### Computed maximum atomic spin moment, surface energy and work function across films that contain cobalt

Collected below are 10 films that contain cobalt and their maximum atomic spin moment, surface energy and work function, each value the result of a PBEsol calculation in Quantum ESPRESSO.

| crystal | crystal structure | film | max. spin moment of an atom (μB) | surface energy (J/m²) | work function (eV) |
|---|---|---|---|---|---|
| MnCoB2(100) | Pmn2_1 | 4.5 Å | 2.41 | 3.4 | 5.117 |
| CoNi(110) | P4/mmm | 10.3 Å | 1.94 | 2.8 | 4.902 |
| FeCo(001) | Imma | 4.0 Å | 2.80 | 2.5 | 4.885 |
| FeCo2Ni(110) | P4/mmm | 5.2 Å | 2.86 | 2.8 | 4.816 |
| CoCu2(001) | I4/mmm | 22.0 Å | 1.68 | 1.9 | 4.747 |
| Fe2CoNi2(110) | I4mm | 6.9 Å | 2.92 | 2.7 | 4.710 |
| FeCoNi(100) | I4mm | 4.9 Å | 2.79 | 2.8 | 4.576 |
| Co6Pd(100) | C2/m | 7.8 Å | 2.03 | 3.0 | 4.513 |
| Fe4Co(100) | C2/m | 17.1 Å | 2.75 | 3.0 | 4.297 |
| HfCoSi(110) | half-Heusler | 10.1 Å | 0.00 | 1.9 | 4.004 |

Looking at work function alone, MnCoB2(100) leads with 5.117 eV, and HfCoSi(110) trails with 4.004 eV. As for maximum atomic spin moment and work function, the table gives no sign that one tracks the other.